**Crystals that contain oxygen: computed volume per atom and formation energy**

Below you will find volume per atom and formation energy of 12 crystals that contain oxygen. The numbers come from SevenNet-0 calculations run in SevenNet 0.13.0. Keep in mind that the mean atomic mass is taken from the formula rather than calculated.

| crystal | structure | mean atomic mass (u) | volume per atom (Å³) | formation energy (eV/atom) |
|---|---|---|---|---|
| Ti2AlAgO6 | P4/mmm | 32.7 | 11.231 | −2.0053 |
| ZnGa2SiO6 | P4/mmm | 32.9 | 10.246 | −0.9885 |
| ZnCdSiGeO6 | R3 | 37.4 | 10.628 | −1.7857 |
| AlInCu2O4 | P2/m | 41.6 | 12.234 | −1.5778 |
| Sr2MgTeO6 | P4/mmm | 42.3 | 13.256 | −2.1437 |
| ZrAl2PbO6 | I-42m | 44.8 | 10.606 | −2.5749 |
| BaSrTiNbO6 | P4/mmm | 46.2 | 13.408 | −2.9786 |
| GeSn3O8 | Pmm2 | 46.4 | 11.896 | −1.6481 |
| BiAsO4 | P2_1/c | 58.0 | 14.050 | −1.3421 |
| Hf3SnO8 | Pmm2 | 65.2 | 11.511 | −3.0317 |
| NbPb2BiO6 | P4/mmm | 81.2 | 15.812 | −1.4673 |
| LiHg5O3F5 | R3m | 82.3 | 16.157 | −1.0985 |

Of all the crystals listed, LiHg5O3F5 has the largest volume per atom (16.157 Å³) and ZnGa2SiO6 the smallest (10.246 Å³). Sorting by mean atomic mass mostly sorts by volume per atom as well: crystals with a higher mean atomic mass generally show a larger volume per atom. Hf3SnO8 and Sr2MgTeO6 are a case where it does not hold. Hf3SnO8 has 65.2 u for mean atomic mass and Sr2MgTeO6 has 42.3 u, yet the volume per atom of Hf3SnO8 is smaller, at 11.511 Å³ against 13.256 Å³.

As usual with this kind of calculation, it is not clear that every crystal here can be made. Some exist only on paper.